I calculated the mean nearest-neighbour distance and energy above the bulk of 9 sheets that contain tellurium with CHGNet 0.3.0+D3(BJ) in the chgnet package and list the results in the table below.

| crystal | form | mean nearest-neighbour distance (Å) | energy above the bulk (J/m²) |
|---|---|---|---|
| MnBi2Te2Se2 | single layer | 2.8732 | 0.349 |
| Sb2Te3 | 3 layers | 3.0215 | 0.379 |
| BiSbTe3 | 3 layers | 3.0534 | 0.382 |
| Sb4Te3Se3 | 2 layers | 2.9010 | 0.387 |
| Sb2Te2Se | 3 layers | 2.9765 | 0.391 |
| Ga2TeSe | 3 layers | 2.5088 | 0.418 |
| As2Te3 | single layer | 2.7784 | 0.541 |
| WTeSe | single layer | 2.6186 | 0.608 |
| MoTeSe | single layer | 2.6106 | 0.624 |

At the upper end of the mean nearest-neighbour distance values lies BiSbTe3 with 3.0534 Å. At the lower end lies Ga2TeSe with 2.5088 Å. I observe a tendency for the mean nearest-neighbour distance to decrease as the energy above the bulk increases, with some exceptions. An exception: BiSbTe3 has a higher energy above the bulk than MnBi2Te2Se2 (0.382 J/m² against 0.349 J/m²), yet its mean nearest-neighbour distance of 3.0534 Å is larger than the 2.8732 Å of MnBi2Te2Se2. WTeSe and Ga2TeSe form a further counterexample. Here WTeSe has the higher energy above the bulk, 0.608 J/m² compared with 0.418 J/m² for Ga2TeSe, whereas its mean nearest-neighbour distance, 2.6186 Å, is larger than the 2.5088 Å found for Ga2TeSe.